## Change in volume per atom, substitution energy and distance to the site's neighbours for a set of point defects in crystals that contain oxygen

The following table contains the change in volume per atom, substitution energy and distance to the site's neighbours of 8 point defects in crystals that contain oxygen. All values are calculated, using MACE-MPA-0+D3(BJ) in MACE 0.3.16.

| crystal | crystal structure | defect | change in volume (%) | substitution energy (eV) | mean distance to neighbours (Å) |
|---|---|---|---|---|---|
| SrTiO3 | cubic perovskite | Cu-doped, cell of 35 atoms | −0.6 | 9.51 | 1.96 |
| BeO | wurtzite | H-doped, cell of 72 atoms | −0.5 | 5.42 | 1.72 |
| SbPO4 | P2_1/m | Sn-doped, cell of 24 atoms | 3.6 | 4.40 | 1.95 |
| AlInCu2O4 | C2/m | Ge-doped, cell of 32 atoms | 0.9 | 3.63 | 1.97 |
| MgZnO2 | P4/mmm | Bi-doped, +3% biaxial strain in the (001) plane, cell of 32 atoms | 3.7 | 3.47 | 2.33 |
| MgO | wurtzite | In-doped, cell of 36 atoms | 2.4 | 3.38 | 2.09 |
| Mg2GeO4 | spinel | Bi-doped, cell of 56 atoms | 3.0 | 2.43 | 2.17 |
| ZnCdO2 | P3m1 | Cu-doped, cell of 32 atoms | −0.3 | 2.38 | 2.04 |

The substitution energy ranges from 2.38 eV for Cu-doped ZnCdO2 to 9.51 eV for Cu-doped SrTiO3. In most cases, a crystal with a larger distance to the site's neighbours has a lower substitution energy. Comparing Bi-doped MgZnO2 with Cu-doped ZnCdO2 gives a counterexample. The distance to the site's neighbours is larger for Bi-doped MgZnO2 (2.33 Å against 2.04 Å), while the substitution energy is higher (3.47 eV against 2.38 eV). A similar distance to the site's neighbours does not imply a similar substitution energy: Cu-doped SrTiO3 (1.96 Å) and Ge-doped AlInCu2O4 (1.97 Å) have values of the substitution energy of 9.51 eV and 3.63 eV. The defects are neutral, and their energies refer to atoms exchanged with the pure elements.